Below are the effective hole mass, minimum direct gap and volume per atom of 10 crystals of space group P-3m1. All values were calculated with PBE+D3(BJ) using CP2K.

```
crystal	hole mass (mₑ)	minimum direct gap (eV)	volume per atom (Å³)
Cs5RbF6	3.2	5.66	26.87
Cs5RbBr6	1.7	4.43	47.32
Cs5RbI6	1.3	3.90	56.08
BaNa2S2	0.9	2.91	26.88
Sb2O3	0.9	0.71	14.50
BaLi2S2	0.6	3.06	22.28
Ca2PF	0.4	0.44	22.11
BaAg2S2	0.3	0.85	23.76
Mg3As2	0.2	0.88	21.08
CaMg2Bi2	0.1	0.60	29.61
```

The table shows a tendency for a larger effective hole mass to go along with a larger minimum direct gap. Compared with Mg3As2, Sb2O3 has the larger effective hole mass (0.9 mₑ against 0.2 mₑ), yet its minimum direct gap, at 0.71 eV against 0.88 eV, is smaller. The largest minimum direct gap in the table belongs to Cs5RbF6 (5.66 eV), the smallest to Ca2PF (0.44 eV).